## Worked example: maximum gap near the Fermi level and maximum atomic spin moment of point defects in crystals that contain barium

The table below lists the maximum gap near the Fermi level and maximum atomic spin moment of 6 point defects in crystals that contain barium, all calculated with revPBE in SIESTA. Before these calculations, the structures were relaxed with PBE, a different method.

```
crystal    crystal structure                             defect  max. gap near the Fermi level (eV)  max. spin moment of an atom (μB)
BaIF                  P4/nmm         Te-doped, cell of 24 atoms                                 3.6                               0.7
BaTiO3                  P4mm       Ti vacancy, cell of 29 atoms                                 2.4                               0.5
Ba2LaSbO6                R-3          P-doped, cell of 40 atoms                                 1.9                               0.7
Ba2HfO4               I4/mmm  Cu interstitial, cell of 36 atoms                                 1.6                               0.3
BaNaPdH3            P6_3/mmc         Ca-doped, cell of 36 atoms                                 1.2                               0.1
Ba2TiO4               I4/mmm   H interstitial, cell of 36 atoms                                 0.9                               0.4
```

The maximum gap near the Fermi level ranges from 0.9 eV for the H interstitial in Ba2TiO4 up to 3.6 eV for Te-doped BaIF. As a rule, though not without exceptions, a larger maximum gap near the Fermi level goes together with a larger maximum atomic spin moment in this table. A case that runs against it is the Ti vacancy in BaTiO3, whose maximum gap near the Fermi level of 2.4 eV exceeds the 1.9 eV of P-doped Ba2LaSbO6, while its maximum atomic spin moment of 0.5 μB is smaller than the value for P-doped Ba2LaSbO6, 0.7 μB.